What follows are 13 crystals of space group R32 with their density of states near the Fermi level and density. Every value comes from our own PBE calculations in VASP.

```
crystal,DOS within 0.2 eV of the Fermi level (states/eV per atom),density (g/cm³)
BaLaSn2O6,0.107,6.68
Au5Bi,0.254,16.46
Mg5Au,0.309,4.33
Mg2Zn,0.323,3.19
Li5Bi,0.396,3.42
HfTi2PbO6,0.451,7.93
LiVC2O6,0.468,2.93
SrSc2NbO6,0.477,4.62
LiMnC2O6,0.481,2.98
Ba3SiGe2Sn3,0.484,5.36
Ti2NbPbO6,0.516,6.81
CaZrRu2O6,0.517,6.30
Ta3Nb3Pb2,1.127,13.23
```

As far as this table goes, the density of states near the Fermi level and the density are not related in any obvious way. Averaged over the 3 crystals that contain lithium, the density is 3.11 g/cm³, compared with 7.49 g/cm³ for the remaining ones. No crystal in the table has a density above that of Au5Bi (16.46 g/cm³) or below that of LiVC2O6 (2.93 g/cm³).

Calculations of this kind do not tell us whether all of these crystals can be made, and some of them exist only on paper.